This entry gives electron affinity and mean nearest-neighbour distance for 8 films that contain indium. The values come from PBE+D3 calculations in CP2K.

| crystal | crystal structure | film | electron affinity (eV) | mean nearest-neighbour distance (Å) |
|---|---|---|---|---|
| InSb(11-20) | wurtzite | 11.7 Å | 3.891 | 2.85 |
| In3Sb2As(010) | Imm2 | 6.9 Å | 4.265 | 2.76 |
| InP(10-10) | wurtzite | 14.4 Å | 4.288 | 2.54 |
| Ga2In2SbAsN2(11-20) | – | 8 Å, Sb at the surface | 4.403 | 2.12 |
| GaIn2Sb3(010) | Imm2 | 6.8 Å | 4.406 | 2.78 |
| GaInSbP(11-20) | R3m | 6.4 Å | 4.492 | 2.49 |
| GaInAsN(11-20) | – | 8 Å, As at the surface | 4.528 | 2.10 |
| Ga2In2AsPN2(11-20) | – | 8 Å, P at the surface | 4.653 | 2.09 |

Electron affinity ranges from 3.891 eV for InSb(11-20) to 4.653 eV for Ga2In2AsPN2(11-20). The mean nearest-neighbour distance mostly runs against the electron affinity. A larger electron affinity tends to mean a smaller mean nearest-neighbour distance. An example that breaks the trend is GaIn2Sb3(010), whose electron affinity of 4.406 eV is larger than the 4.288 eV of InP(10-10), but whose mean nearest-neighbour distance of 2.78 Å is larger than the 2.54 Å of InP(10-10). Crystals that contain gallium number 5. On average their electron affinity is 4.496 eV. For the remaining crystals it is 4.148 eV.